The numbers below are calculated, not measured: isotopically pure lattice thermal conductivity at 300 K, lattice parameter a, effective hole mass and band gap for 7 crystals of space group Imm2 that contain sulfur, obtained with r2SCAN in the unnamed plane-wave code.

```
crystal   lattice thermal conductivity at 300 K, single isotopes (W/(m K))   a (Å)  hole mass (mₑ)  band gap (eV)
Al2Se2S                                                               13.6  3.8311             1.3          2.745
Ga2Se2S                                                               10.5  3.8360             1.1          1.801
BeHg2S3                                                                1.5  3.8416             0.3          0.896
ZnCdHgS3                                                               1.8  4.0210             0.3          1.051
Zn3TeSeS                                                              12.6  4.0618             0.3          1.610
MgHg2S3                                                                1.3  4.1439             0.3          0.943
Cd3TeSeS                                                               4.6  4.3936             0.3          0.957
```

In this set, Al2Se2S has the highest isotopically pure lattice thermal conductivity at 300 K, 13.6 W/(m K), and MgHg2S3 the lowest, 1.3 W/(m K). Looking down the columns, crystals with a larger band gap usually also show a higher isotopically pure lattice thermal conductivity at 300 K. For Ga2Se2S and Zn3TeSeS, the band gap is 1.801 eV and 1.610 eV, and the isotopically pure lattice thermal conductivity at 300 K is 10.5 W/(m K) and 12.6 W/(m K). Here the crystal with the larger band gap has the lower isotopically pure lattice thermal conductivity at 300 K, against the tendency. Splitting the table helps here: 4 crystals contain selenium, with a mean isotopically pure lattice thermal conductivity at 300 K of 10.3 W/(m K), while the others average 1.5 W/(m K).